For 15 point defects in crystals that contain gallium, the maximum gap near the Fermi level and defect formation energy were calculated with r2SCAN in GPAW 26.7.0. The results are given below.

```
crystal      crystal structure                                             defect  max. gap near the Fermi level (eV)  defect formation energy (eV)
SrGa2Te4                  Cccm                       Sr vacancy, cell of 27 atoms                               0.677                           6.0
Al2GaAs3                    Cm         As vacancy (site 1 of 6), cell of 35 atoms                               0.765                           4.4
Ga4In2SeS5                   –   S vacancy (site 1 of 5), sheet, cell of 35 atoms                               0.964                           3.5
AlGa5As6                  P3m1  Al-on-As antisite (site 2 of 6), cell of 36 atoms                               0.331                           2.9
Ga2Se3                      Cc         Se vacancy (site 1 of 3), cell of 29 atoms                               1.748                           2.8
GaAs                      R-3m                       Ga vacancy, cell of 27 atoms                               0.285                           1.9
GaSb3Te2Se4                  –  Sb vacancy (site 1 of 3), sheet, cell of 19 atoms                               0.260                           1.9
Ga2HgS4                    I-4                   H interstitial, cell of 36 atoms                               2.117                           1.7
AlGaS3                      Cm                  Al interstitial, cell of 31 atoms                               0.813                           1.2
GaCd2AgSe4              Pmn2_1                       Ag vacancy, cell of 31 atoms                               1.193                           1.2
GaCuS2                   I-42d                       Cu vacancy, cell of 31 atoms                               1.566                           0.9
AlGa2As3                Cmc2_1                Ga-on-Al antisite, cell of 24 atoms                               1.232                           0.4
GaInAs2                  P-4m2                In-on-Ga antisite, cell of 32 atoms                               0.371                           0.1
AlGaIn2Sb4               P-4m2                In-on-Ga antisite, cell of 32 atoms                               0.527                          −0.1
GaAlAs2                     Cm  Al-on-Ga antisite (site 1 of 2), cell of 32 atoms                               1.442                          −0.4
```

The data give no clear connection between defect formation energy and maximum gap near the Fermi level. All defects are neutral. Their energies refer to atoms exchanged with the pure elements.